The table below lists the mean nearest-neighbour distance and density of states near the Fermi level of 9 sheets that contain tantalum, as calculated with PBE+D3(BJ) in VASP 6.6.1.

| crystal | form | mean nearest-neighbour distance (Å) | DOS within 0.2 eV of the Fermi level (states/eV per atom) |
|---|---|---|---|
| LiTa2S4 | single layer | 2.4710 | 0.4 |
| ZrTaS4 | 2 layers | 2.4852 | 0.4 |
| Ta2SiS2 | parallel, S over Si | 2.5012 | 0.3 |
| TaMoTe2S2 | single layer | 2.5295 | 0.7 |
| TaSe2 | turned 180°, Se over Ta | 2.5982 | 0.8 |
| TaNbTe2Se2 | 2 layers | 2.6498 | 0.8 |
| Ta4SeS | 2 layers | 2.6501 | 0.6 |
| Ta2Mo2Te5Se3 | single layer | 2.6816 | 0.4 |
| TaSnTe4 | 2 layers | 2.8116 | 0.3 |

No consistent relation between the density of states near the Fermi level and the mean nearest-neighbour distance can be seen in these data. Among the crystals listed, TaSnTe4 has the largest mean nearest-neighbour distance, at 2.8116 Å, and LiTa2S4 the smallest, at 2.4710 Å.